**Computed density and volume per atom for selected crystals of space group I4/mcm that contain selenium**

The values in the table were not taken from experiment but calculated with PBE in VASP: they gave the density and volume per atom of 11 crystals of space group I4/mcm that contain selenium. The mean atomic mass in the table was not a result of the calculations but followed directly from the formula. Volumes calculated with PBE are usually slightly larger than measured, and the densities are correspondingly slightly too low.

```
crystal   mean atomic mass (u)  density (g/cm³)  volume per atom (Å³)
Ca2Se                    53.04             2.93                  30.1
YMg2CdSe                 65.78             3.12                  35.0
SnSe                     98.84             3.62                  45.4
Rb4BaSe3                 89.51             4.00                  37.1
KSiSe3                   60.82             4.08                  24.8
BSe                      44.89             4.50                  16.6
CaZrSe3                  73.64             4.59                  26.7
GaSe3                    76.66             5.49                  23.2
PdSn2Se5                 92.34             6.47                  23.7
InHgSe2                 118.34             7.22                  27.2
PtSe2                   117.67            10.01                  19.5
```

As a rule, though not without exceptions, the crystals with the larger volume per atom were those with the lower density. One exception was InHgSe2. Its volume per atom of 27.2 Å³ was larger than the 16.6 Å³ of BSe, but its density of 7.22 g/cm³ was higher than the 4.50 g/cm³ of BSe. Although each atom of InHgSe2 took up more room than in BSe, InHgSe2 had the higher density. This followed from the mean atomic masses, 118.34 u for InHgSe2 and 44.89 u for BSe. Density is mean atomic mass over volume per atom, and the difference in mass outweighed the difference in volume. Of all entries, SnSe had the largest volume per atom (45.4 Å³) and BSe the smallest volume per atom (16.6 Å³).